The table below lists the maximum gap near the Fermi level and maximum atomic spin moment of 6 point defects in crystals that contain oxygen. All values were calculated with WC in SIESTA.

```
crystal     crystal structure                                      defect  max. gap near the Fermi level (eV)  max. spin moment of an atom (μB)
NaH3SO5                    Cc                                       10% N                                 3.3                               0.8
LaYNb2O8                   C2                  Mo-doped, cell of 24 atoms                                 2.4                               0.7
Ca2WMoO8                   C2                                     6.25% N                                 2.1                               0.6
Mg3Zn2CdO6               P3m1  Mg vacancy (site 2 of 3), cell of 35 atoms                                 0.9                               0.4
HfTi2SiO8                  Pm                                     6.25% F                                 1.9                               0.3
MgZn2O3                  C2/m  Zn vacancy (site 2 of 2), cell of 23 atoms                                 2.0                               0.2
```

Among these crystals, the maximum atomic spin moment is largest for NaH3SO5 with 10% N, where it reaches 0.8 μB. It is smallest for the Zn vacancy in MgZn2O3, at 0.2 μB. As a rule, crystals with a larger maximum atomic spin moment also have a larger maximum gap near the Fermi level, though the rule does not hold in every case. One exception is given by the Mg vacancy in Mg3Zn2CdO6 and the Zn vacancy in MgZn2O3, with values of maximum atomic spin moment of 0.4 μB and 0.2 μB and values of maximum gap near the Fermi level of 0.9 eV and 2.0 eV. Here the crystal with the larger maximum atomic spin moment, the Mg vacancy in Mg3Zn2CdO6, has the smaller maximum gap near the Fermi level.